**Point defects in crystals that contain zirconium compared by change in volume per atom and distance to the site's neighbours**

The table lists the change in volume per atom and distance to the site's neighbours of 11 point defects in crystals that contain zirconium, all calculated with MACE-MPA-0 in MACE.

| crystal | crystal structure | defect | change in volume (%) | mean distance to neighbours (Å) |
|---|---|---|---|---|
| Zr6Co4Si5Ge | Cm | 16.7% Sc | -0.10 | 3.09 |
| ZrGa2 | Cmmm | 6.25% Zn | -0.31 | 2.92 |
| Sr2ZrSnO6 | I4/m | K-doped, cell of 30 atoms | 0.82 | 2.86 |
| ZrCoP2 | P4/nmm | 25% Hf | -0.51 | 2.77 |
| ZrTiSi2 | Pm | 25% Ta | 0.24 | 2.72 |
| ZrN | rock salt | Pb-doped, cell of 32 atoms | 2.24 | 2.41 |
| ZrHfN2 | P4/mmm | 6.25% Pb, +1% biaxial strain in the (001) plane | 0.58 | 2.37 |
| Zr2Hf5N7 | Immm | 20% Ta | -0.91 | 2.27 |
| ZrTi3O8 | P2/m | F-doped, cell of 24 atoms | 1.86 | 2.23 |
| ZrTiPb2O6 | I4mm | N-doped, cell of 30 atoms | 0.77 | 1.95 |
| Li2ZrTeO6 | R3 | V-doped, cell of 40 atoms | -1.34 | 1.92 |

The distance to the site's neighbours ranges from 1.92 Å for V-doped Li2ZrTeO6 up to 3.09 Å for Zr6Co4Si5Ge with 16.7% Sc. For these crystals, there is no evident connection between the distance to the site's neighbours and the change in volume per atom. The comparison of Pb-doped ZrN with ZrHfN2 with 6.25% Pb shows that a similar distance to the site's neighbours (2.41 Å and 2.37 Å) does not imply a similar change in volume per atom (2.24 % and 0.58 %). A mean distance to the site's neighbours of 2.24 Å belongs to the 4 crystals that contain oxygen, and one of 2.65 Å to all the others.